**Calculated maximum shift of a host atom and defect formation energy of point defects in crystals that contain arsenic**

The following table contains calculated values of the maximum shift of a host atom and defect formation energy for 20 point defects in crystals that contain arsenic. The calculations were carried out in Quantum ESPRESSO with PBE.

| crystal | crystal structure | defect | max. shift of a host atom (Å) | defect formation energy (eV) |
|---|---|---|---|---|
| BaTi2As2O | P4/mmm | Ti-on-As antisite, cell of 24 atoms | 0.23 | 4.6 |
| Al2AsP | Pm | P vacancy (site 1 of 3), cell of 23 atoms | 0.38 | 4.0 |
| AlInAsP | Pm | Al vacancy (site 2 of 3), cell of 23 atoms | 0.49 | 3.9 |
| AlAs | zinc blende | As vacancy, cell of 53 atoms | 0.20 | 3.9 |
| Ga3As2P | P3m1 | P vacancy, cell of 23 atoms | 0.56 | 2.9 |
| In2AsP | P-4m2 | In interstitial, cell of 33 atoms | 0.31 | 2.8 |
| AlInSbAs | P222_1 | Al vacancy, cell of 31 atoms | 0.50 | 2.6 |
| In4As3P | P-43m | P vacancy, cell of 31 atoms | 0.19 | 2.5 |
| Ga2SbAs | R3m | As vacancy, cell of 27 atoms | 2.48 | 2.5 |
| Ga2InAs3 | Imm2 | As vacancy (next to 2 Ga and 2 In), cell of 29 atoms | 0.56 | 2.4 |
| Ga4As3N | P-43m | Ga vacancy, cell of 31 atoms | 0.38 | 2.3 |
| GaIn3As4 | P-43m | In-on-As antisite, cell of 32 atoms | 0.14 | 2.1 |
| In2SbAs | P3m1 | As vacancy, cell of 35 atoms | 1.10 | 2.0 |
| NiAs2 | Pa-3 | As vacancy, cell of 23 atoms | 0.28 | 1.9 |
| Na2AuAs | Cmcm | Na vacancy, cell of 31 atoms | 0.38 | 1.6 |
| Al3In2Sb4As | R3m | Sb-on-Al antisite (site 1 of 3), cell of 30 atoms | 0.26 | 1.6 |
| B3AsN2 | Imm2 | H interstitial, cell of 31 atoms | 0.56 | 1.4 |
| In3AsN2 | P6_3mc | N vacancy (site 2 of 2), cell of 35 atoms | 0.20 | 1.0 |
| GaInAsN | R3m | N vacancy, cell of 27 atoms | 0.55 | 0.9 |
| ZnSnAs2 | P3m1 | Zn interstitial, cell of 37 atoms | 0.11 | 0.8 |

The maximum shift of a host atom ranges from 0.11 Å for the Zn interstitial in ZnSnAs2 to 2.48 Å for the As vacancy in Ga2SbAs. The values of the maximum shift of a host atom and of the defect formation energy show no evident relation to each other in this table. The mean maximum shift of a host atom is 1.08 Å among the 4 crystals that contain antimony and 0.35 Å among those that do not. The maximum shift of a host atom is nearly the same for the P vacancy in Ga3As2P and the N vacancy in GaInAsN, at 0.56 Å and 0.55 Å. Their defect formation energy, however, is 2.9 eV and 0.9 eV.

Only neutral defects were considered, and the pure elements were taken as the source and sink of the exchanged atoms.